Calculated formation energy, mean nearest-neighbour distance and density of crystals of space group R3m

Here are the calculated formation energy, mean nearest-neighbour distance and density of 10 crystals of space group R3m. Method: PBEsol, run in GPAW. The mean atomic mass was not computed. It is taken from each formula.

| crystal | formation energy (eV/atom) | mean atomic mass (u) | mean nearest-neighbour distance (Å) | density (g/cm³) |
|---|---|---|---|---|
| Au2SbCl | 0.046 | 137.8 | 2.4802 | 9.0 |
| Au2AsCl | 0.103 | 126.1 | 2.4112 | 9.1 |
| CdPbTeS | −0.392 | 119.8 | 2.8696 | 7.7 |
| Au2PCl | 0.053 | 115.1 | 2.3417 | 8.8 |
| AgAsSe2 | −0.049 | 85.2 | 2.7220 | 6.8 |
| LiGaTe2 | −0.486 | 83.0 | 2.5885 | 4.7 |
| AlCuSe2 | −0.517 | 62.1 | 2.3681 | 4.8 |
| NbVSiC | −0.467 | 46.0 | 2.2076 | 6.0 |
| TiVSi | −0.111 | 42.3 | 2.4189 | 4.6 |
| TiGe2SnO6 | −1.835 | 40.8 | 1.9491 | 5.3 |

In density, TiVSi sits at the bottom with 4.6 g/cm³. Au2AsCl sits at the top with 9.1 g/cm³. A higher mean atomic mass tends to go with a higher density. Not all crystals follow this. LiGaTe2 has a higher mean atomic mass than NbVSiC, 83.0 u against 46.0 u. Its density, 4.7 g/cm³, is still lower than the 6.0 g/cm³ of NbVSiC. For LiGaTe2, the volume per atom is 29.12 Å³. For NbVSiC, it is 12.66 Å³. Because density is mean atomic mass divided by volume per atom, this extra room makes LiGaTe2 the less dense one despite its heavier atoms. The 3 crystals that contain chlorine have a mean density of 9.0 g/cm³. For the others, the mean is 5.7 g/cm³. The density follows no single direction down the group. The values are Au2PCl 8.8 g/cm³, Au2AsCl 9.1 g/cm³, Au2SbCl 9.0 g/cm³.